This table gives change in volume per atom and distance to the site's neighbours for 13 point defects in crystals that contain mercury. Calculations done in the unnamed plane-wave code at the PBE level.

```json
[
  {"crystal": "CdHg2Te2Se", "crystal structure": "P3m1", "defect": "N-doped, cell of 24 atoms", "change in volume (%)": -5.1, "mean distance to neighbours (Å)": 2.231},
  {"crystal": "HgCdSe2", "crystal structure": "Pmn2_1", "defect": "25% Al", "change in volume (%)": -1.3, "mean distance to neighbours (Å)": 2.469},
  {"crystal": "MnHgO3", "crystal structure": "cubic perovskite", "defect": "25% Ag", "change in volume (%)": -1.0, "mean distance to neighbours (Å)": 2.711},
  {"crystal": "CdHgTeS", "crystal structure": "P-4m2", "defect": "25% Ga", "change in volume (%)": -0.7, "mean distance to neighbours (Å)": 2.537},
  {"crystal": "Cd3Hg3Te2SeS3", "crystal structure": "P31m", "defect": "Al-doped, cell of 36 atoms", "change in volume (%)": -0.5, "mean distance to neighbours (Å)": 2.508},
  {"crystal": "HgZnTe2", "crystal structure": "P-4m2", "defect": "12.5% Bi", "change in volume (%)": 0.6, "mean distance to neighbours (Å)": 2.786},
  {"crystal": "Ca2CdHgS4", "crystal structure": "P3m1", "defect": "As-doped, cell of 32 atoms", "change in volume (%)": 1.0, "mean distance to neighbours (Å)": 2.754},
  {"crystal": "LaHg2", "crystal structure": "P6/mmm", "defect": "Sr-doped, −3% biaxial strain in the (0001) plane, cell of 36 atoms", "change in volume (%)": 1.1, "mean distance to neighbours (Å)": 3.553},
  {"crystal": "Cu2HgSnS4", "crystal structure": "I-42m", "defect": "Bi-doped, cell of 32 atoms", "change in volume (%)": 1.4, "mean distance to neighbours (Å)": 2.669},
  {"crystal": "CdHg4TeSe4", "crystal structure": "Imm2", "defect": "Tl-doped, cell of 30 atoms", "change in volume (%)": 1.4, "mean distance to neighbours (Å)": 2.883},
  {"crystal": "Zn4Hg4SeS7", "crystal structure": "P3m1", "defect": "4.76% Bi", "change in volume (%)": 1.7, "mean distance to neighbours (Å)": 2.782},
  {"crystal": "Hg2TeS", "crystal structure": "P-4m2", "defect": "12.5% Br, −0.5% biaxial strain in the (001) plane", "change in volume (%)": 2.0, "mean distance to neighbours (Å)": 3.122},
  {"crystal": "HgS", "crystal structure": "P3_221", "defect": "Bi-doped, cell of 24 atoms", "change in volume (%)": 4.1, "mean distance to neighbours (Å)": 2.772}
]
```

Crystals with a larger distance to the site's neighbours mostly have a larger change in volume per atom too. Not without exceptions. Sr-doped LaHg2 and Bi-doped HgS go against this. Distance to the site's neighbours: 3.553 Å for Sr-doped LaHg2, 2.772 Å for Bi-doped HgS. Change in volume per atom: 1.1 % for Sr-doped LaHg2, 4.1 % for Bi-doped HgS. So Sr-doped LaHg2 has the larger distance to the site's neighbours but the smaller change in volume per atom.